## Computed band gaps across crystals of space group Pnma that contain carbon

Using Quantum ESPRESSO 7.5 with PBEsol, we calculated the band gaps of 10 crystals of space group Pnma that contain carbon. The results are tabulated here. The mean atomic mass is not a calculated result but follows from the formula.

```
crystal  mean atomic mass (u)  band gap (eV)
CsCSN                    47.7           4.19
CaCO3                    20.0           4.75
PbCO3                    53.4           3.25
BaCO3                    39.5           4.39
CsCNO                    43.7           4.50
SrCO3                    29.5           4.38
Nb2C                     65.9           0.00
CsSeCN                   59.5           3.73
Fe3C                     44.9           0.00
CsTeCN                   71.6           2.98
```

In general, mean atomic mass falls as band gap rises in this set. Compared with Fe3C, CsSeCN has a larger band gap (3.73 eV versus 0.00 eV) and yet a higher mean atomic mass (59.5 u versus 44.9 u).

The series CaCO3 4.75 eV, SrCO3 4.38 eV, BaCO3 4.39 eV shows no steady rise or fall of band gap down the group. On average, band gap is 4.25 eV for the 5 crystals that contain oxygen and 2.18 eV for the rest.